Here we look at 8 crystals that contain sulfur. For each of them the table gives the minimum direct gap and shortest interatomic distance, calculated with PBEsol in the unnamed plane-wave code.

```
crystal              minimum direct gap (eV)  shortest distance (Å)
HfS2 (rutile)                           0.28                   2.49
SnS2 (Fd-3m)                            1.16                   2.57
ZrS2 (CdI2 type)                        1.22                   2.53
SnS2 (CdI2 type)                        1.58                   2.56
ZnS (wurtzite)                          2.15                   2.32
Li3VS4 (P-43m)                          2.16                   2.14
K2S (antifluorite)                      2.58                   3.18
Li2S (antifluorite)                     4.21                   2.45
```

Among the crystals in the table, K2S has the largest shortest interatomic distance (3.18 Å), and Li3VS4 has the smallest shortest interatomic distance (2.14 Å). Knowing the shortest interatomic distance of a crystal here tells us little about its minimum direct gap. HfS2 and Li2S have nearly the same shortest interatomic distance (2.49 Å and 2.45 Å), but clearly different minimum direct gaps: 0.28 eV and 4.21 eV.